We consider here 6 crystals that contain oxygen, whose static permittivity and formation energy were computed with r2SCAN in the unnamed code and are listed in the table that follows.

```
crystal    structure  static relative permittivity  formation energy (eV/atom)
Mg5Zn2O7        C2/m                            13                     -2.5642
NaLiNb2O6       C2/c                            14                     -2.7219
MgZn4O5         C2/m                            20                     -1.8200
LaYO3          P-3m1                            24                     -3.7191
Ta2O5           C2/c                            32                     -3.0887
La4TeSO4        Cmmm                            39                     -3.3287
```

The formation energy is highest for MgZn4O5, with -1.8200 eV/atom, and lowest for LaYO3, with -3.7191 eV/atom. Taken as a whole, the table shows the static permittivity decreasing as the formation energy increases, albeit not in every case. Compare MgZn4O5 with Mg5Zn2O7: the formation energy is higher for MgZn4O5 (-1.8200 eV/atom, against -2.5642 eV/atom), whereas the static permittivity is higher (20, against 13).